## Effective hole mass and band gap computed for crystals that contain nitrogen

Calculations with TPSS in Quantum ESPRESSO 7.5 give the effective hole mass and band gap of the 6 crystals that contain nitrogen shown in the table. These calculations start from structures relaxed with PBEsol. The mean atomic mass is not a result of the calculations. It follows directly from the chemical formula.

| crystal | hole mass (mₑ) | mean atomic mass (u) | band gap (eV) |
|---|---|---|---|
| KTiCuN2 (P-4m2) | 1.6 | 35.7 | 1.2 |
| Zr3Si3N8 (R3) | 1.5 | 33.6 | 2.6 |
| ScAl3N4 (P3m1) | 1.4 | 22.7 | 3.1 |
| Y3Si6N11 (P4bm) | 1.5 | 29.5 | 3.2 |
| Li2CN2 (I4/mmm) | 1.1 | 10.8 | 4.2 |
| Al5BN6 (R3) | 0.7 | 19.1 | 4.5 |

A larger effective hole mass mostly goes with a higher mean atomic mass in this table. The trend does not hold for every pair. Li2CN2 has the larger effective hole mass (1.1 mₑ against 0.7 mₑ), yet its mean atomic mass is lower than that of Al5BN6 (10.8 u against 19.1 u).